The table lists maximum atomic spin moments for 13 crystals of space group R-3m, calculated with PBEsol in VASP 6.6.1. The mean atomic mass is not a calculated result but follows from the formula.

| crystal | mean atomic mass (u) | max. spin moment of an atom (μB) |
|---|---|---|
| MnFe2CoNi12 | 58.12 | 3.152 |
| Mn2GaCo4Pb | 77.82 | 2.932 |
| Sc2Fe17C3 | 48.88 | 2.323 |
| Li4Mn3NiO8 | 23.70 | 2.174 |
| Ba3Mn2Se8 | 88.74 | 1.943 |
| Ba3Mn2S8 | 59.87 | 1.709 |
| Ba3Mn2O8 | 49.99 | 1.573 |
| MnW3 | 151.61 | 1.448 |
| Ni3Pd | 70.62 | 0.707 |
| TiBe3 | 18.73 | 0.646 |
| Co3IrW2 | 122.78 | 0.645 |
| Ni3Au2 | 114.00 | 0.611 |
| MnFe | 55.39 | 0.234 |

Across these crystals, the maximum atomic spin moment says little about the mean atomic mass. The series Ba3Mn2O8 1.573 μB, Ba3Mn2S8 1.709 μB, Ba3Mn2Se8 1.943 μB shows a maximum atomic spin moment that rises at every step down the group.